Films that contain silver, with calculated ionisation energy, electron affinity, surface energy and mean nearest-neighbour distance

This table lists the ionisation energy, electron affinity, surface energy and mean nearest-neighbour distance of 6 films that contain silver. All values were calculated with WC in SIESTA 5.4.2.

```
crystal	crystal structure	film	ionisation energy (eV)	electron affinity (eV)	surface energy (J/m²)	mean nearest-neighbour distance (Å)
LiAgF2(100)	Pmn2_1	9.4 Å	5.904	4.9	0.394	1.957
Cd2Ag3BiO6(010)	C2/m	5.1 Å	5.171	5.1	0.662	2.091
Ag2O(111)	Pn-3m	10.9 Å	5.072	4.7	0.652	2.055
LiAg2Br3(010)	Cmmm	8.4 Å	5.029	3.9	0.203	2.771
AgInTe2(11-20)	R3m	7.0 Å	4.943	4.6	0.269	2.752
BaAgAs(11-20)	P6_3/mmc	11.4 Å	3.227	3.2	0.947	2.827
```

The electron affinity ranges from 3.2 eV for BaAgAs(11-20) to 5.1 eV for Cd2Ag3BiO6(010). Across the table, a larger electron affinity tends to go with a higher ionisation energy. Cd2Ag3BiO6(010) and LiAgF2(100) are an example where the tendency fails: the electron affinity of Cd2Ag3BiO6(010) is larger (5.1 eV against 4.9 eV), and still its ionisation energy, 5.171 eV, is lower than the 5.904 eV found for LiAgF2(100).